## Outward shift of the neighbours and maximum shift of a host atom of tellurium vacancies

In this example we look at 9 tellurium vacancies. For each of them the table gives the outward shift of the neighbours and maximum shift of a host atom, all calculated with PET-MAD-S 1.6 using UPET 0.3.1.

| crystal | crystal structure | defect | mean outward shift of neighbours (Å) | max. shift of a host atom (Å) |
|---|---|---|---|---|
| ReMoTe2S2 | Imm2 | Te vacancy (next to 2 Mo and 1 Re), cell of 23 atoms | 0.1 | 0.1 |
| BiSbTe3 | – | Te vacancy (next to 2 Bi and 1 Sb), sheet, cell of 19 atoms | -0.1 | 0.3 |
| KNaLi2Te2 | Pmma | Te vacancy (site 1 of 2), cell of 23 atoms | 0.1 | 0.4 |
| Sb2As2Te5Se | Cm | Te vacancy (site 3 of 5), cell of 29 atoms | -0.1 | 0.8 |
| ZnCdTe2 | R3m | Te vacancy (next to 3 Cd and 1 Zn), cell of 27 atoms | -0.4 | 0.8 |
| Mg3CdTeS3 | P3m1 | Te vacancy, cell of 31 atoms | -0.1 | 1.0 |
| InTe | rock salt | Te vacancy, cell of 31 atoms | -0.3 | 1.3 |
| ZnHg4Te5 | R3m | Te vacancy (site 2 of 5), cell of 29 atoms | -0.2 | 2.2 |
| TlAgTe | Pnma | Te vacancy, cell of 23 atoms | -0.8 | 2.8 |

Of all the crystals listed, the Te vacancy in TlAgTe has the largest maximum shift of a host atom (2.8 Å) and the Te vacancy in ReMoTe2S2 the smallest (0.1 Å). The outward shift of the neighbours and the maximum shift of a host atom generally move in opposite directions here: where the outward shift of the neighbours is larger, the maximum shift of a host atom is usually smaller. Not every pair follows the trend, however. The Te vacancy in ZnHg4Te5 has a larger outward shift of the neighbours than the Te vacancy in ZnCdTe2, with -0.2 Å compared with -0.4 Å, but its maximum shift of a host atom of 2.2 Å is larger than the 0.8 Å of the Te vacancy in ZnCdTe2.